## Gallium-doped crystals that contain sulfur: distance to the site's neighbours, maximum gap near the Fermi level and change in volume per atom

Below are PBEsol results for 8 gallium-doped crystals that contain sulfur. The calculations were run in VASP and give the distance to the site's neighbours, maximum gap near the Fermi level and change in volume per atom of each crystal.

| crystal | crystal structure | defect | mean distance to neighbours (Å) | max. gap near the Fermi level (eV) | change in volume (%) |
|---|---|---|---|---|---|
| CsCSN | Pnma | Ga-doped, cell of 32 atoms | 1.7875 | 2.25 | 2.219 |
| Zn4SeS3 | P-43m | Ga-doped, cell of 32 atoms | 2.4669 | 1.37 | 1.308 |
| Zn3SeS2 | R3 | Ga-doped, cell of 24 atoms | 2.4945 | 1.23 | 1.566 |
| Lu2MgS4 | spinel | Ga-doped, cell of 28 atoms | 2.4109 | 1.05 | -0.850 |
| MgCdHgS3 | P3m1 | Ga-doped, cell of 24 atoms | 2.3185 | 0.81 | -0.825 |
| ZnIn2S4 | I4_1/amd | Ga-doped, cell of 28 atoms | 2.3505 | 0.81 | 0.901 |
| Cd4Se3S | P-43m | Ga-doped, cell of 32 atoms | 2.4381 | 0.49 | -0.198 |
| Pb5Se4S | R-3m | Ga-doped, cell of 30 atoms | 2.8491 | 0.25 | -2.117 |

Crystals with a larger change in volume per atom tend to have a larger maximum gap near the Fermi level. The trend is not strict. Compare Ga-doped Cd4Se3S with Ga-doped Lu2MgS4. The change in volume per atom is -0.198 % for Ga-doped Cd4Se3S and -0.850 % for Ga-doped Lu2MgS4. The maximum gap near the Fermi level, however, is 0.49 eV for Ga-doped Cd4Se3S and 1.05 eV for Ga-doped Lu2MgS4, so that of Ga-doped Cd4Se3S is smaller. Of all crystals listed, Ga-doped CsCSN has the largest maximum gap near the Fermi level (2.25 eV). Ga-doped Pb5Se4S has the smallest maximum gap near the Fermi level (0.25 eV).